Computed ionisation energy and surface energy, films that contain nitrogen

This table holds ionisation energy and surface energy of 12 films that contain nitrogen, each computed with PBE using the unnamed plane-wave code.

| crystal | crystal structure | film | ionisation energy (eV) | surface energy (J/m²) |
|---|---|---|---|---|
| Si2N2O(010) | Cmc2_1 | 11.1 Å | 6.57 | 2.001 |
| Ga2AsN(11-20) | R3m | 5.4 Å | 4.92 | 0.388 |
| Sc4InN5(110) | I4/mmm | 9.1 Å | 3.84 | 1.029 |
| InN(10-10) | wurtzite | 9.3 Å | 5.13 | 1.173 |
| AlN(11-20) | wurtzite | 6.3 Å | 5.83 | 2.192 |
| GaAlN2(11-20) | P3m1 | 4.8 Å | 5.44 | 1.990 |
| AlGa5N6(10-10) | P31m | 14.4 Å | 5.90 | 1.649 |
| ZrTiN2O(010) | Cc | 8.1 Å | 5.71 | 1.183 |
| In5AsN4(100) | Imm2 | 7.3 Å | 4.99 | 0.815 |
| LiSiNO(100) | Pca2_1 | 10.5 Å | 5.96 | 1.518 |
| La4Se3N2(100) | Pnnm | 7.2 Å | 5.03 | 0.592 |
| YSc2N3(001) | Cmcm | 9.3 Å | 3.33 | 0.964 |

AlN(11-20) has the highest surface energy (2.192 J/m²), Ga2AsN(11-20) the lowest (0.388 J/m²). The surface energy and the ionisation energy tend to rise together, with some exceptions. Not every pair follows this. For Sc4InN5(110) the surface energy is 1.029 J/m², for La4Se3N2(100) it is 0.592 J/m², yet the ionisation energy of Sc4InN5(110), at 3.84 eV, is lower than the 5.03 eV of La4Se3N2(100).